## Crystals of space group R3m: effective electron mass, volume per atom and effective hole mass

Below are effective electron mass, volume per atom and effective hole mass for 14 crystals of space group R3m. The values come from PBE calculations run in VASP. Densities calculated with PBE are usually slightly too low, because the volumes are slightly too large.

| crystal | electron mass (mₑ) | volume per atom (Å³) | hole mass (mₑ) |
|---|---|---|---|
| Mg2Zn3SeS4 | 0.185 | 21.99 | 0.62 |
| AlGa3InN5 | 0.132 | 12.36 | 0.51 |
| BeHgS2 | 0.140 | 20.08 | 0.34 |
| KBrO3 | 0.863 | 18.56 | 1.91 |
| AlIn4P5 | 0.069 | 25.24 | 0.16 |
| HfSi6C7 | 1.202 | 11.24 | 0.80 |
| YSc2Al2N5 | 0.326 | 10.93 | 0.43 |
| PbTiO3 | 1.374 | 12.93 | 0.58 |
| Al4GaAs5 | 0.086 | 23.59 | 0.19 |
| SiGe4SnN8 | 0.243 | 10.50 | 0.72 |
| Si7Ge3 | 0.283 | 21.34 | 0.16 |
| Al3InAs4 | 0.069 | 24.96 | 0.18 |
| Mg6HgTe7 | 0.119 | 34.80 | 0.25 |
| Zn3CdTe4 | 0.068 | 31.20 | 0.19 |

34.80 Å³ for Mg6HgTe7 is the largest volume per atom listed. The smallest is 10.50 Å³, for SiGe4SnN8. Crystals with a larger effective electron mass mostly have a smaller volume per atom. PbTiO3 and SiGe4SnN8 go against this. PbTiO3 has the larger effective electron mass (1.374 mₑ against 0.243 mₑ), yet its volume per atom is larger: 12.93 Å³ against 10.50 Å³. The same break shows for Si7Ge3 against AlGa3InN5. With the larger effective electron mass, 0.283 mₑ against 0.132 mₑ, Si7Ge3 still has a volume per atom that is larger, 21.34 Å³ against 12.36 Å³. Averaged over the 3 crystals that contain nitrogen, the volume per atom comes to 11.26 Å³. Over the others it comes to 22.36 Å³.